Results for crystals that contain aluminium: density of states near the Fermi level and mean nearest-neighbour distance

Below are the density of states near the Fermi level and mean nearest-neighbour distance of 12 crystals that contain aluminium. All values come from AM05 calculations run in VASP 6.6.1.

\begin{tabular}{lrrr}
\hline
crystal & structure & DOS within 0.2 eV of the Fermi level (states/eV per atom) & mean nearest-neighbour distance (Å) \\
\hline
TiNbAl2Ru4 & P4/mmm & 0.55 & 2.623 \\
AlCuAg2 & I-4m2 & 0.30 & 2.704 \\
Nb3Al & Pm-3n & 1.55 & 2.655 \\
Al3Ni & Cmmm & 0.40 & 2.620 \\
AlCu & CsCl type & 0.32 & 2.562 \\
Ti2Al & P6\_3/mmc & 1.13 & 2.649 \\
Al3Cu & I4/mmm & 0.34 & 2.749 \\
Al2Mo & Cmmm & 0.72 & 2.611 \\
Al5PtW2 & P4/mmm & 0.53 & 2.705 \\
TaAlRu2 & P4/mmm & 0.21 & 2.642 \\
TaAlIr2 & P4/mmm & 0.42 & 2.633 \\
TaAlPt2 & P4/mmm & 0.65 & 2.680 \\
\hline
\end{tabular}

Of the crystals in the table, Al3Cu has the largest mean nearest-neighbour distance, at 2.749 Å, and AlCu has the smallest mean nearest-neighbour distance, at 2.562 Å. Sorting by density of states near the Fermi level does not produce any recognizable order in the mean nearest-neighbour distance.